This table holds calculated values of band gap, volume per atom and density for 7 crystals of space group P-3m1 that contain nitrogen. The calculations used optB88-vdW and were run in SIESTA 5.4.2. The mean atomic mass column is computed from the chemical formula alone.

| crystal | band gap (eV) | volume per atom (Å³) | mean atomic mass (u) | density (g/cm³) |
|---|---|---|---|---|
| Al2InN3 | 2.103 | 10.1 | 35.1 | 5.7 |
| Y2CN2O2 | 3.966 | 14.1 | 35.7 | 4.2 |
| Sc2InN3 | 1.073 | 12.1 | 41.1 | 5.7 |
| Y2InN3 | 1.341 | 14.2 | 55.8 | 6.5 |
| TaMo3N4 | 0.000 | 10.4 | 65.6 | 10.5 |
| WMo3N4 | 0.000 | 10.2 | 66.0 | 10.7 |
| WMoN2 | 0.000 | 10.3 | 77.0 | 12.5 |

Crystals with a higher density mostly have a smaller band gap. Y2InN3 and Sc2InN3 go against this tendency. Y2InN3 has the higher density (6.5 g/cm³ against 5.7 g/cm³), yet its band gap, 1.341 eV, is larger than that of Sc2InN3, 1.073 eV. Among the 3 crystals that contain molybdenum, the band gap averages 0.000 eV. Outside this group the average is 2.121 eV.